Computed Poisson's ratio, bulk modulus, elastic constant C44 and elastic constant C11 for crystals of space group P-6m2 that contain arsenic

The Poisson's ratio, bulk modulus, elastic constant C44 and elastic constant C11 of 10 crystals of space group P-6m2 that contain arsenic were calculated with PET-MAD-S 1.6 in UPET 0.3.1, and the results are collected in the following table.

```json
[
  {"crystal": "Ba2AuPtAs2", "Poisson's ratio": 0.28, "bulk modulus (GPa)": 58.52, "C44 (GPa)": 28.0, "C11 (GPa)": 115},
  {"crystal": "Sr2Ag2SbAs", "Poisson's ratio": 0.24, "bulk modulus (GPa)": 47.60, "C44 (GPa)": 26.7, "C11 (GPa)": 112},
  {"crystal": "Sr2Ag2PbAs", "Poisson's ratio": 0.28, "bulk modulus (GPa)": 44.48, "C44 (GPa)": 24.6, "C11 (GPa)": 94},
  {"crystal": "Na2Be2SbAs", "Poisson's ratio": 0.20, "bulk modulus (GPa)": 38.20, "C44 (GPa)": 15.5, "C11 (GPa)": 135},
  {"crystal": "K2Be2SbAs", "Poisson's ratio": 0.20, "bulk modulus (GPa)": 36.93, "C44 (GPa)": 17.7, "C11 (GPa)": 106},
  {"crystal": "KSn2AsBr2", "Poisson's ratio": 0.29, "bulk modulus (GPa)": 30.62, "C44 (GPa)": 20.5, "C11 (GPa)": 44},
  {"crystal": "NaSr2AsI2", "Poisson's ratio": 0.34, "bulk modulus (GPa)": 25.60, "C44 (GPa)": 4.7, "C11 (GPa)": 45},
  {"crystal": "KSr2AsI2", "Poisson's ratio": 0.29, "bulk modulus (GPa)": 22.77, "C44 (GPa)": 13.4, "C11 (GPa)": 36},
  {"crystal": "RbSr2AsI2", "Poisson's ratio": 0.31, "bulk modulus (GPa)": 22.40, "C44 (GPa)": 13.6, "C11 (GPa)": 32},
  {"crystal": "CsSr2AsI2", "Poisson's ratio": 0.33, "bulk modulus (GPa)": 21.24, "C44 (GPa)": 14.3, "C11 (GPa)": 26}
]
```

Descending the group gives NaSr2AsI2 0.34, KSr2AsI2 0.29, RbSr2AsI2 0.31, CsSr2AsI2 0.33, so the Poisson's ratio does not vary monotonically with the position in the group. A higher Poisson's ratio is, for most entries, accompanied by a lower elastic constant C11.

Compared with K2Be2SbAs, Ba2AuPtAs2 combines a higher Poisson's ratio (0.28 versus 0.20) with a higher elastic constant C11 (115 GPa versus 106 GPa), contrary to the tendency stated above. Averaged over the 3 crystals that contain antimony, the Poisson's ratio is 0.21. For the remaining crystals the mean is 0.30.